The table below gives the density of states near the Fermi level and substitution energy of 13 zirconium-doped crystals. All values were obtained from PBE calculations carried out in VASP.

| crystal | crystal structure | defect | DOS within 0.4 eV of the Fermi level (states/eV per atom) | substitution energy (eV) |
|---|---|---|---|---|
| Nb | bcc | Zr-doped, cell of 32 atoms | 1.42 | 0.324 |
| HfOs | R-3m | Zr-doped, +2% biaxial strain in the (111) plane, cell of 32 atoms | 0.17 | 0.263 |
| La3ScGe3 | P-6m2 | Zr-doped, cell of 28 atoms | 0.72 | 0.832 |
| BaHfAl4 | F-43m | Zr-doped, cell of 24 atoms | 0.61 | −0.503 |
| Ti2CoNiSi8 | Cmmm | Zr-doped, cell of 24 atoms | 0.38 | −0.056 |
| TiGa5Co | P4/mmm | Zr-doped, cell of 28 atoms | 0.43 | −0.535 |
| ScNb3Re2 | Imm2 | Zr-doped, cell of 36 atoms | 0.58 | −0.176 |
| HfTiSi4 | Amm2 | Zr-doped, cell of 54 atoms | 0.28 | −0.279 |
| HfTiCN | R3m | Zr-doped, cell of 28 atoms | 0.30 | 0.200 |
| La2Au5Pd5 | P-3m1 | Zr-doped, cell of 36 atoms | 0.43 | 1.858 |
| Hf3NbN4 | Pm-3m | Zr-doped, cell of 32 atoms | 0.39 | −0.032 |
| Hf5NbCN5 | P3m1 | Zr-doped, cell of 36 atoms | 0.30 | 0.120 |
| CaBe2Ge2 | P4/nmm | Zr-doped, cell of 40 atoms | 0.20 | 0.967 |

Of the crystals considered, Zr-doped Nb has the highest density of states near the Fermi level, at 1.42 states/eV per atom, whereas Zr-doped HfOs, at 0.17 states/eV per atom, has the lowest. For the crystals in the table, the density of states near the Fermi level and the substitution energy appear to be unrelated. Averaged over the 4 crystals that contain niobium, the density of states near the Fermi level is 0.67 states/eV per atom. For the other crystals the mean is 0.39 states/eV per atom.